For each of 12 crystals that contain cadmium, the table shows the band gap and effective electron mass. These are calculated values (LDA, VASP).

```
crystal	structure	band gap (eV)	electron mass (mₑ)
MgAl3GaCdO8	R3m	3.307	0.329
RbCdF3	cubic perovskite	2.934	0.415
V2CdHgO7	C2	1.879	1.350
NaCdCl3	cubic perovskite	1.667	0.241
MgZnCdTe3	Imm2	1.274	0.105
Sc2Cd3SiO8	Cm	1.156	0.301
GaInCdO4	R3m	0.748	0.164
MgZn2CdO4	Pm	0.712	0.171
ZnCd5Te6	P3m1	0.641	0.061
MgCdHgTe3	Imm2	0.615	0.060
Cd8Se7S	Pm	0.511	0.054
GaInCd3GeO8	Cm	0.452	0.175
```

Crystals with a larger effective electron mass tend to have a larger band gap as well. GaInCd3GeO8 and MgZnCdTe3 run the other way. The effective electron mass of GaInCd3GeO8, at 0.175 mₑ, is larger than the 0.105 mₑ of MgZnCdTe3, yet the band gap of GaInCd3GeO8 is smaller, at 0.452 eV against 1.274 eV. The effective electron mass is largest for V2CdHgO7 (1.350 mₑ) and smallest for Cd8Se7S (0.054 mₑ).